# Films that contain gallium: surface energy and mean nearest-neighbour distance

For 12 films that contain gallium, the surface energy and mean nearest-neighbour distance were calculated with PET-OMAD-S in UPET and are given in the table.

\begin{tabular}{lrrrr}
\hline
crystal & crystal structure & film & surface energy (J/m²) & mean nearest-neighbour distance (Å) \\
\hline
GaAl3As4(11-20) & P-3m1 & 3.7 Å & 0.3 & 2.59 \\
GaIn2Sb2As(010) & Imm2 & 13.3 Å & 0.4 & 2.62 \\
LiGaS2(010) & Pna2\_1 & 15.8 Å & 0.5 & 2.28 \\
AlGaInAs3(11-20) & P3m1 & 4.1 Å & 0.5 & 2.45 \\
Al2GaInSbAs3(010) & Cm & 10.4 Å & 0.6 & 2.49 \\
Al3Ga2Sb3As2(010) & Cm & 6.4 Å & 0.6 & 2.53 \\
Ga5AsP2N2(11-20) & R3m & 5.4 Å & 0.6 & 2.09 \\
Al3Ga2InAs6(010) & Cm & 6.1 Å & 0.7 & 2.46 \\
Ga5P4N(100) & Imm2 & 5.6 Å & 0.9 & 2.17 \\
MgAlGaO4(11-20) & R3m & 6.3 Å & 0.9 & 1.86 \\
Ga2O3(0001) & R-3c & 6.7 Å & 1.0 & 1.87 \\
GaIn2N3(100) & Cmc2\_1 & 10.4 Å & 1.5 & 2.00 \\
\hline
\end{tabular}

Among the crystals listed, the surface energy is highest for GaIn2N3(100) at 1.5 J/m² and lowest for GaAl3As4(11-20) at 0.3 J/m². A tendency is seen for the mean nearest-neighbour distance to be smaller in crystals whose surface energy is higher.

Al2GaInSbAs3(010) does not follow this tendency. Compared with LiGaS2(010), it has the higher surface energy (0.6 J/m² against 0.5 J/m²), but the larger mean nearest-neighbour distance (2.49 Å against 2.28 Å). In addition, Al3Ga2Sb3As2(010) deviates from the tendency when compared with AlGaInAs3(11-20). Its surface energy is higher (0.6 J/m² compared with 0.5 J/m²), whereas its mean nearest-neighbour distance is larger than that of AlGaInAs3(11-20) (2.53 Å compared with 2.45 Å). A mean surface energy of 0.5 J/m² is found for the 7 crystals that contain arsenic, compared with 1.0 J/m² for the rest.